### Crystals that contain mercury and their density and volume per atom

Here are 17 crystals that contain mercury, and for each one we've got the density and volume per atom, computed with SevenNet-0 using SevenNet.

```
crystal      structure  density (g/cm³)  volume per atom (Å³)
Cs2HgPdCl6      I4/mmm              4.0                 32.97
Mn5HgSe2S4        P3m1              4.3                 24.46
Mg4HgTe5           I-4              4.4                 35.01
MgCd4HgSe6          Cm              5.4                 29.64
MgHgSe2            R3m              5.5                 28.86
Ca3Cu2HgO6        P2/m              5.7                 13.10
Cd4Hg4SeS7          Pm              5.9                 27.15
Ag2HgSnTe4       I-42m              6.2                 35.06
CdHgTeS            R3m              6.2                 31.41
Cd3Hg2Te4Se      I-4m2              6.2                 35.28
HgCdTe2         Pmc2_1              6.4                 36.72
CdHgTeSe          Pmm2              6.4                 33.54
HgRuP2             R3m              7.1                 21.24
HgSnPb2S4         P2/m              7.1                 25.11
Hg2AsI            P3m1              8.2                 30.61
MgHg7O8           P3m1              9.2                 17.60
PrHg2           P6/mmm             11.3                 26.45
```

There's no obvious trend connecting volume per atom with density in these data. To get a density, divide the average atomic mass (in u) by the volume per atom (in Å³). The factor 1.6605 turns the result into g/cm³. The range of density runs from 4.0 g/cm³ for Cs2HgPdCl6 up to 11.3 g/cm³ for PrHg2.